Below we give the formation energy, density and density of states near the Fermi level for 9 crystals that contain ruthenium, as calculated with r2SCAN in the unnamed code. We derive the mean atomic mass from each formula, independently of the calculations.

```
crystal     structure  formation energy (eV/atom)  density (g/cm³)  mean atomic mass (u)  DOS within 0.2 eV of the Fermi level (states/eV per atom)
SrRuO3         I4/mcm                      -2.048             6.48                 47.34                                                      0.248
BaCuRuAs2       I-4m2                      -0.619             7.03                 90.36                                                      0.666
TiTaRhRu         P4mm                      -0.607            11.89                108.20                                                      0.774
Al2CuRu        P4/mmm                      -0.571             6.92                 54.64                                                      0.280
Pt3RuSiGe3         Pm                      -0.519            12.35                116.54                                                      0.185
CoNiRuSi6        Imm2                      -0.377             5.33                 43.02                                                      0.311
NbRuMoC         P-6m2                      -0.204             9.42                 75.48                                                      0.579
NbRuN2          P-3m1                      -0.142             8.73                 55.50                                                      0.552
TiAgRuW          P4mm                       0.037            11.50                110.16                                                      0.507
```

The mean atomic mass and the density follow a common trend: where the mean atomic mass is higher, the density is usually higher too. One exception is BaCuRuAs2: its mean atomic mass is higher than that of NbRuMoC (90.36 u against 75.48 u), yet its density is lower (7.03 g/cm³ against 9.42 g/cm³).

Density is the mean atomic mass divided by the volume per atom. In BaCuRuAs2 each atom occupies 21.353 Å³, against 13.313 Å³ in NbRuMoC, and this more than compensates for the heavier atoms, so BaCuRuAs2 is the less dense crystal. With 12.35 g/cm³, Pt3RuSiGe3 reaches the highest density of the set. CoNiRuSi6 marks the other end with 5.33 g/cm³.